### A table of volume per atom, minimum optical phonon frequency, minimum direct gap and maximum zone-centre phonon frequency without LO shift for crystals of three elements

Below are the volume per atom, minimum optical phonon frequency, minimum direct gap and maximum zone-centre phonon frequency without LO shift of 11 crystals of three elements. All values were calculated with PBEsol in GPAW 26.7.0.

```
crystal,structure,volume per atom (Å³),min. optical phonon at Γ (cm⁻¹),minimum direct gap (eV),"max. phonon at Γ, no LO shift (cm⁻¹)"
AgPO3,R3m,13.695,-142,1.3,1201.6
TiSnO3,P4mm,12.921,69,2.1,765.3
PbZrO3,cubic perovskite,14.134,-136,2.3,544.2
KScO2,R-3m,13.418,127,4.1,522.6
YOF,R-3m,12.752,137,5.0,486.6
Al8SbAs7,Pm,23.662,53,1.2,370.4
MgZn4S5,I-4,19.856,93,2.3,360.5
SrCdF4,R-3m,14.409,82,4.5,332.6
Zn3Se2S,I-4m2,21.232,65,1.5,297.4
CsAgF2,P4/mmm,20.748,-171,1.7,288.2
RbAgBr2,P-3m1,29.873,55,2.2,120.1
```

Among these crystals, the minimum direct gap is largest for YOF (5.0 eV) and smallest for Al8SbAs7 (1.2 eV). Crystals with a larger minimum direct gap mostly have a higher minimum optical phonon frequency as well. Compared with Zn3Se2S, PbZrO3 has a larger minimum direct gap (2.3 eV against 1.5 eV) but a lower minimum optical phonon frequency (−136 cm⁻¹ against 65 cm⁻¹), which runs against the trend. CsAgF2 and Al8SbAs7 form another exception: CsAgF2 has the larger minimum direct gap (1.7 eV against 1.2 eV), but its minimum optical phonon frequency of −171 cm⁻¹ is lower than the 53 cm⁻¹ of Al8SbAs7.

The table reports imaginary phonon frequencies with a minus sign. A structure with such a frequency is not stable in this form.